Table of minimum direct gaps for crystals of space group Pm

The minimum direct gaps in this table were calculated for 8 crystals of space group Pm with LDA. The calculations were run in GPAW 26.7.0. The crystal structures had been relaxed with rev-vdW-DF2 before these calculations. The mean atomic mass is taken from the formula of each crystal, not from the calculations.

```
crystal	minimum direct gap (eV)	mean atomic mass (u)
WMoSeS3	1.5	76
WMoTe2Se2	1.1	115
Ge3SnS4	1.1	58
Ge7SnSe6S2	0.8	73
Ge5Sn3TeSe7	0.5	87
Ge2Pb2TeSe3	0.5	116
Ge2BiSb3Te8	0.3	124
SnPb3Te2Se2	0.2	144
```

The minimum direct gap ranges from 0.2 eV for SnPb3Te2Se2 to 1.5 eV for WMoSeS3. As a rule, though with some exceptions, the crystals with the larger minimum direct gaps have the lower mean atomic masses. Not every pair follows the pattern. For WMoSeS3 and Ge3SnS4, the minimum direct gaps are 1.5 eV and 1.1 eV, so WMoSeS3 has the larger minimum direct gap, yet the mean atomic masses are 76 u and 58 u, and the mean atomic mass of WMoSeS3 is the higher one. Among the 3 crystals that contain sulfur, the minimum direct gap averages 1.1 eV, while the others average 0.5 eV.